Computed electron affinity, band gap and ionisation energy of films with (100) faces

Calculated values of the electron affinity, band gap and ionisation energy are reported for 19 films with (100) faces. All calculations were performed with the unnamed code at the r2SCAN+rVV10 level.

\begin{tabular}{lrrrrr}
\hline
crystal & crystal structure & film & electron affinity (eV) & band gap (eV) & ionisation energy (eV) \\
\hline
WO3(100) & P4/ncc & 5.2 Å & 5.5 & 3.2 & 8.69 \\
BiVO4(100) & P4/nbm & 11.2 Å & 5.3 & 2.0 & 7.32 \\
CuSbS2(100) & Pnma & 12.0 Å & 4.8 & 0.3 & 5.14 \\
PbSe2(100) & I4/mcm & 12.8 Å & 4.7 & 0.2 & 4.91 \\
InTlS2(100) & I4/mcm & 7.7 Å & 4.6 & 1.7 & 6.29 \\
Mg2AlAgS4(100) & I-42m & 11.3 Å & 4.5 & 2.0 & 6.51 \\
InHO2(100) & Pmn2\_1 & 13.3 Å & 4.4 & 2.2 & 6.67 \\
Cu2GeSe2S(100) & Cmc2\_1 & 5.8 Å & 4.3 & 0.9 & 5.25 \\
Ga3As2P(100) & I-4m2 & 10.0 Å & 4.2 & 1.0 & 5.26 \\
ZrTiO4(100) & Pmma & 3.9 Å & 4.1 & 3.3 & 7.37 \\
Bi2SO2(100) & Pnnm & 5.7 Å & 4.0 & 1.4 & 5.41 \\
Si5C(100) & I-4m2 & 5.4 Å, H-capped & 3.8 & 0.5 & 4.25 \\
Li3PS4(100) & I-42m & 8.3 Å & 3.6 & 2.4 & 5.97 \\
HfTiO4(100) & C2/m & 5.1 Å & 3.0 & 3.2 & 6.26 \\
ThHfSi2O8(100) & I-4m2 & 10.3 Å & 2.6 & 4.7 & 7.30 \\
LaZnPO(100) & P4/nmm & 8.0 Å & 2.5 & 1.5 & 4.05 \\
Ca4P2O(100) & I4/mmm & 9.0 Å & 2.0 & 1.0 & 3.06 \\
KLaTi2O6(100) & I-42m & 5.5 Å & 1.8 & 3.5 & 5.29 \\
KLaTiO4(100) & P4/nmm & 3.8 Å & 1.5 & 4.1 & 5.57 \\
\hline
\end{tabular}

A larger band gap is generally accompanied by a higher ionisation energy, although the trend is not strict. An exception is provided by KLaTiO4(100) and BiVO4(100): KLaTiO4(100) has the larger band gap (4.1 eV against 2.0 eV), yet its ionisation energy is lower (5.57 eV against 7.32 eV).

The trend is also broken by KLaTi2O6(100) and Mg2AlAgS4(100), since the band gap of KLaTi2O6(100) (3.5 eV) is larger than that of Mg2AlAgS4(100) (2.0 eV), while the ionisation energy of KLaTi2O6(100) (5.29 eV) is lower than that of Mg2AlAgS4(100) (6.51 eV). The largest band gap is found for ThHfSi2O8(100) (4.7 eV), the smallest for PbSe2(100) (0.2 eV).